The values of minimum direct gaps in the table come from AK13 calculations in VASP on 6 crystals that contain strontium. We take the crystal structures as relaxed with HSE06 and do not relax them again. The formula alone fixes the mean atomic mass, so the calculations do not affect it.

```
crystal          mean atomic mass (u)  minimum direct gap (eV)
Sr3SiO (Imma)                   61.39                    0.979
SrTiO3 (I4/mcm)                 36.70                    2.362
BaSrScBiO6 (R3)                 57.49                    2.523
BaSrScNbO6 (R3)                 45.88                    3.478
BaSrScSbO6 (R3)                 48.77                    4.164
SrWO4 (I4_1/a)                  55.91                    5.019
```

Across the table, the mean atomic mass gives no clear guide to the minimum direct gap.